## Substitution energy and distance to the site's neighbours of tin-doped crystals: calculated values

Please find below the substitution energy and distance to the site's neighbours of 13 tin-doped crystals, which I calculated with PET-OMat-S in UPET 0.3.1.

| crystal | crystal structure | defect | substitution energy (eV) | mean distance to neighbours (Å) |
|---|---|---|---|---|
| Al4CuPt | I422 | Sn-doped, cell of 24 atoms | 0.5 | 3.1001 |
| Zr3AlIn2 | P4/mmm | Sn-doped, cell of 24 atoms | 0.0 | 3.0542 |
| Li3Ga2 | R-3m | Sn-doped, cell of 35 atoms | 0.0 | 2.9585 |
| Al7Cu | P2/m | Sn-doped, cell of 32 atoms | 0.8 | 2.9518 |
| Ga2AgSbS5 | – | Sn-doped, sheet, cell of 36 atoms | −0.5 | 2.8234 |
| Al2Pt | antifluorite | Sn-doped, cell of 48 atoms | 2.9 | 2.8018 |
| Ga2In2SbAs3 | R3m | Sn-doped, cell of 32 atoms | 0.5 | 2.6799 |
| V5S4 | I4/m | Sn-doped, cell of 27 atoms | 4.5 | 2.6678 |
| SrAlGaS4 | P4/nbm | Sn-doped, cell of 28 atoms | 2.9 | 2.4381 |
| ScN | rock salt | Sn-doped, cell of 32 atoms | 4.9 | 2.2671 |
| ScAl5N6 | R3 | Sn-doped, cell of 48 atoms | 3.9 | 2.0740 |
| MgGeN2 | Pna2_1 | Sn-doped, cell of 32 atoms | 1.1 | 2.0606 |
| SiO2 | P4_32_12 | Sn-doped, cell of 24 atoms | 4.7 | 1.9440 |

The substitution energy is highest for Sn-doped ScN and lowest for Sn-doped Ga2AgSbS5, at 4.9 eV and −0.5 eV. Crystals with a larger distance to the site's neighbours tend, on the whole, to have a lower substitution energy. This does not hold for Sn-doped V5S4 and Sn-doped MgGeN2. The distance to the site's neighbours of Sn-doped V5S4 is larger, at 2.6678 Å against 2.0606 Å, but its substitution energy is higher, at 4.5 eV against 1.1 eV. Likewise, Sn-doped Al4CuPt has a larger distance to the site's neighbours than Sn-doped Ga2AgSbS5, at 3.1001 Å against 2.8234 Å, but a higher substitution energy, at 0.5 eV against −0.5 eV.

For clarity, the defects carry no charge, and the energies assume that atoms are exchanged with the pure elements.